**Calculated minimum direct gaps of crystals that contain silicon**

Using VASP, I obtained the minimum direct gaps of 19 crystals that contain silicon at the LAK level. These calculated values are listed in the table. Before these calculations, I had relaxed all structures with LDA. The mean atomic mass column requires no calculation, as it is determined by the formula of each crystal.

| crystal | structure | minimum direct gap (eV) | mean atomic mass (u) |
|---|---|---|---|
| SiO2 | rutile | 6.9 | 20.0 |
| Si3N4 | P6_3/m | 5.7 | 20.0 |
| Si3N4 | Fd-3m | 4.5 | 20.0 |
| CaMgSi2O6 | C2/c | 6.4 | 21.7 |
| Si3GeO8 | C2 | 5.6 | 23.7 |
| ZrSi3O8 | Cmmm | 3.7 | 25.3 |
| CaZnSi2O6 | C2/c | 5.3 | 25.8 |
| Si4SnC5 | R3m | 3.4 | 29.1 |
| CaCdSi2O6 | C2/c | 4.9 | 30.5 |
| TaAlSi2O8 | I-4m2 | 5.2 | 32.7 |
| ScTaSi2O8 | I-4m2 | 4.8 | 34.2 |
| Si11Sn | R3 | 1.6 | 35.6 |
| ZrSiC2 | Cm | 0.9 | 35.8 |
| YTaSi2O8 | I-4m2 | 4.4 | 37.8 |
| HfSiGeSnO8 | P-1 | 3.4 | 43.8 |
| LuTaSi2O8 | I-4m2 | 4.4 | 45.0 |
| HfSiGePbO8 | P-1 | 2.0 | 51.2 |
| HfSiC2 | Cm | 1.3 | 57.6 |
| SiGe3 | R3m | 1.1 | 61.5 |

At 6.9 eV, the minimum direct gap of SiO2 is the largest in the table. The smallest minimum direct gap, 0.9 eV, belongs to ZrSiC2. I observe a general tendency for the mean atomic mass to be lower in crystals whose minimum direct gap is larger, with some exceptions. This does not hold for CaZnSi2O6 and Si3N4 (Fd-3m). Although CaZnSi2O6 has the larger minimum direct gap (5.3 eV against 4.5 eV), its mean atomic mass (25.8 u) is higher than that of Si3N4 (Fd-3m) (20.0 u). I also find the opposite behaviour for TaAlSi2O8 and ZrSi3O8, where the larger minimum direct gap belongs to TaAlSi2O8 (5.2 eV, compared with 3.7 eV for ZrSi3O8) but the mean atomic mass of TaAlSi2O8, 32.7 u, is higher than the 25.3 u obtained for ZrSi3O8. The mean minimum direct gap is 1.9 eV among the 3 crystals that contain carbon and 4.4 eV among those that do not.